The table below lists the density of states near the Fermi level, mean nearest-neighbour distance and band gap of 10 films with (001) faces, calculated with r2SCAN in VASP 6.6.1.

| crystal | crystal structure | film | DOS within 0.2 eV of the Fermi level (states/eV per atom) | mean nearest-neighbour distance (Å) | band gap (eV) |
|---|---|---|---|---|---|
| LaC2(001) | I4/mmm | 6.5 Å | 0.31 | 1.6932 | 0.0 |
| LiTiO2(001) | I4_1/amd | 6.3 Å | 0.25 | 2.0045 | 0.0 |
| TiGe2(001) | Fddd | 8.7 Å | 0.82 | 2.6121 | 0.0 |
| Ga2Cu(001) | P4/mmm | 11.5 Å | 0.39 | 2.5950 | 0.0 |
| IrW(001) | Pmma | 14.4 Å | 0.78 | 2.7115 | 0.0 |
| TiRuO4(001) | P2_1/c | 4.9 Å | 0.33 | 1.8495 | 0.0 |
| TiTa2C3(001) | Immm | 4.7 Å | 0.65 | 2.1635 | 0.0 |
| TiSi(001) | Pnma | 5.0 Å | 1.09 | 2.4588 | 0.0 |
| RhRu(001) | C2/m | 8.2 Å | 1.34 | 2.5875 | 0.0 |
| Pd4S(001) | P-42_1c | 11.1 Å | 0.55 | 2.3025 | 0.0 |

IrW(001) tops the table for mean nearest-neighbour distance with 2.7115 Å, while LaC2(001) comes last with 1.6932 Å. The density of states near the Fermi level and the mean nearest-neighbour distance broadly move together: crystals with a higher density of states near the Fermi level mostly show a larger mean nearest-neighbour distance. For RhRu(001) and IrW(001) the pattern is reversed: RhRu(001) has the higher density of states near the Fermi level (1.34 states/eV per atom vs 0.78 states/eV per atom) but the smaller mean nearest-neighbour distance (2.5875 Å vs 2.7115 Å).